# Exercise: comparing band gaps across crystals of space group I-42d

We start from a table of 6 crystals of space group I-42d. The columns give the band gaps, which were obtained from PBEsol+SOC calculations run in GPAW. The atomic positions and cell shapes were taken from a relaxation with r2SCAN. The mean atomic mass is not a result of the calculations. It follows directly from the chemical formula.

```
crystal  mean atomic mass (u)  band gap (eV)
LiAlS2                     25            3.4
BeGeN2                     27            3.1
NaAlS2                     29            3.5
MgGeN2                     31            2.7
AlAgS2                     50            1.8
AlAuS2                     72            0.6
```

Reading down the band gap column, NaAlS2 has the largest value at 3.5 eV, and AlAuS2 has the smallest at 0.6 eV. Comparing the columns, crystals with a higher mean atomic mass mostly have a smaller band gap. Compare NaAlS2 and LiAlS2. NaAlS2 has the higher mean atomic mass, 29 u against 25 u. But its band gap, 3.5 eV, is larger than the 3.4 eV of LiAlS2.